Density and volume per atom of crystals of space group Imma from calculation

Using UPET, we computed the density and volume per atom of 9 crystals of space group Imma at the PET-MAD-S 1.6+D3(BJ) level. The results are listed in the table. The column for the mean atomic mass contains values derived from the chemical formulae, not from the calculations. The calculations leave open whether all of the crystals considered can be made, as some of them exist only on paper.

```
crystal,density (g/cm³),mean atomic mass (u),volume per atom (Å³)
LaAlO3,6.7,42.78,10.680
LiWSbO6,5.1,45.39,14.717
CsWSbO6,6.5,59.39,15.149
CsNbWO6,6.0,56.18,15.462
MgSnO2,4.4,43.75,16.361
MgF2,1.9,20.77,17.840
Li2BrCl,3.0,32.31,18.062
BaSrCl2F2,4.3,55.64,21.435
ZrSnS4,4.0,56.36,23.353
```

The volume per atom ranges from 10.680 Å³ for LaAlO3 to 23.353 Å³ for ZrSnS4. The density and the volume per atom are inversely correlated: where the density is higher, the volume per atom is usually smaller. For BaSrCl2F2 and MgF2 the trend is reversed: BaSrCl2F2 has the higher density of the two (4.3 g/cm³ against 1.9 g/cm³), while its volume per atom is larger (21.435 Å³ against 17.840 Å³). Because density is the ratio of mean atomic mass to volume per atom, BaSrCl2F2 can be denser than MgF2 while having the larger volume per atom. Its atoms are heavier on average (55.64 u compared with 20.77 u), and this fully explains the difference. A mean volume per atom of 14.474 Å³ is found for the 5 crystals that contain oxygen, and one of 20.172 Å³ for all others.